Table of formation energy and mean nearest-neighbour distance: crystals of two elements

Calculated values of formation energy and mean nearest-neighbour distance follow for 8 crystals of two elements. Method: HSE06. Program: the unnamed code. Mean atomic mass is not a calculated result. It follows from the formula.

| crystal | structure | mean atomic mass (u) | formation energy (eV/atom) | mean nearest-neighbour distance (Å) |
|---|---|---|---|---|
| GaN | P4_2/mnm | 42 | -0.507 | 1.92 |
| Hf3B2 | P4/mbm | 111 | -0.442 | 2.28 |
| Al5Rh | I4/mcm | 40 | -0.552 | 2.55 |
| Nb3B2 | P4/mbm | 60 | -0.788 | 2.22 |
| Al5Ir | Pmmm | 55 | -0.369 | 2.67 |
| Ti3Pd | Pm-3n | 63 | -0.360 | 2.59 |
| Ta4Al3 | P6/mmm | 115 | -0.266 | 2.64 |
| InCu7 | Fm-3m | 70 | 0.001 | 2.65 |

The mean nearest-neighbour distance ranges from 1.92 Å for GaN to 2.67 Å for Al5Ir. Crystals with a higher formation energy mostly have a larger mean nearest-neighbour distance as well. Ta4Al3 goes against this. Its formation energy is higher than that of Al5Ir (-0.266 eV/atom against -0.369 eV/atom), yet its mean nearest-neighbour distance is smaller (2.64 Å against 2.67 Å).